This table covers density, mean nearest-neighbour distance and minimum direct gap for 9 crystals that contain oxygen. The numbers come from calculations. They were run in CP2K with PBE.

| crystal | structure | density (g/cm³) | mean nearest-neighbour distance (Å) | minimum direct gap (eV) |
|---|---|---|---|---|
| LuNbPb2O6 | Fm-3m | 8.8 | 2.21 | 2.19 |
| SrHfTiSnO6 | F-43m | 6.7 | 2.16 | 2.48 |
| NaLaZrTiO6 | P2/m | 5.1 | 2.11 | 2.35 |
| Sr2ZrGeO6 | C2/m | 5.6 | 2.09 | 3.69 |
| LaAlO3 | Imma | 6.3 | 2.03 | 3.75 |
| ScAl2BiO6 | I-42m | 6.5 | 1.99 | 2.39 |
| ZrTiO4 | F-43m | 2.0 | 1.85 | 3.88 |
| AlBiO4 | P6_3mc | 3.1 | 1.78 | 0.49 |
| TiHgB2O6 | R-3 | 5.6 | 1.55 | 2.35 |

There is no clear trend between the minimum direct gap and the density. High and low values are mixed. ZrTiO4 has the largest minimum direct gap in the table, at 3.88 eV. AlBiO4 has the smallest, at 0.49 eV.